### Elastic constant C33, elastic constant C12 and band gap of crystals of space group I4/m that contain tellurium

The table lists elastic constant C33, elastic constant C12 and band gap for 7 crystals of space group I4/m that contain tellurium. All values were calculated with PBEsol in the unnamed code.

| crystal | C33 (GPa) | C12 (GPa) | band gap (eV) |
|---|---|---|---|
| In2Te5 | 53.82 | 3.6 | 0.7 |
| Ag4TeSe5 | 157.19 | 55.7 | 0.0 |
| In2TeS4 | 84.71 | -4.7 | 1.4 |
| Sr2CuTeO6 | 139.74 | 91.5 | 0.3 |
| Sc5GeTe4 | 178.63 | 41.4 | 0.0 |
| Sr5TeSe4 | 100.57 | 22.8 | 1.9 |
| Tl2TeS4 | 68.85 | -4.0 | 0.8 |

Band gap and elastic constant C12 tend to move in opposite directions. Where the band gap is larger, the elastic constant C12 is mostly lower. Take Sr5TeSe4 and Tl2TeS4. Sr5TeSe4 has the larger band gap, 1.9 eV against 0.8 eV. But its elastic constant C12 is higher, 22.8 GPa against -4.0 GPa.